Unnamed-code calculations with PBEsol gave the density of states near the Fermi level and mean nearest-neighbour distance of the 10 crystals of space group P3m1 that contain nitrogen in the table.

```
crystal,DOS within 0.2 eV of the Fermi level (states/eV per atom),mean nearest-neighbour distance (Å)
W3MoN4,0.626,1.9827
RuWN2,0.563,2.0041
NbAlN2,0.432,1.9410
TiNb2CN2,0.429,2.1634
Zr2NbCN2,0.311,2.2449
HfMoN,0.304,2.1438
MgGeBiN,0.225,2.1505
AlIn2Sb2N,0.214,2.3748
Al2InAsN2,0.138,2.0610
WSiN2,0.089,1.8186
```

Of all entries, AlIn2Sb2N reaches the largest mean nearest-neighbour distance, 2.3748 Å, while WSiN2 has the smallest mean nearest-neighbour distance, 1.8186 Å. Here the density of states near the Fermi level gives no clear indication of the mean nearest-neighbour distance.